Single layers compared by band gap and electron affinity

For 10 single layers, the band gap and electron affinity listed here come from calculations with PBEsol, carried out in CP2K.

```
crystal    band gap (eV)  electron affinity (eV)
TiTeSe               0.0                   5.268
ZrSe2                0.3                   5.271
WTeO                 0.5                   2.807
Na2ReBr6             1.1                   5.033
HfPtSe4              0.2                   4.911
GaIn5Te6             1.5                   3.800
WMoTe2S2             1.2                   3.635
Sc2PbTe4             0.7                   4.750
GaIn3Se3S            1.5                   4.552
MgO                  3.2                   1.810
```

Broadly speaking, a larger band gap goes hand in hand with a smaller electron affinity in this table. The trend does not always hold. GaIn3Se3S has a larger band gap than WTeO (1.5 eV against 0.5 eV), yet its electron affinity is larger: 4.552 eV compared with 2.807 eV.

The 4 crystals in the table that contain selenium have a mean electron affinity of 5.000 eV, compared with 3.639 eV for the rest. The largest electron affinity in the table belongs to ZrSe2, at 5.271 eV, while MgO sits at the other end with 1.810 eV.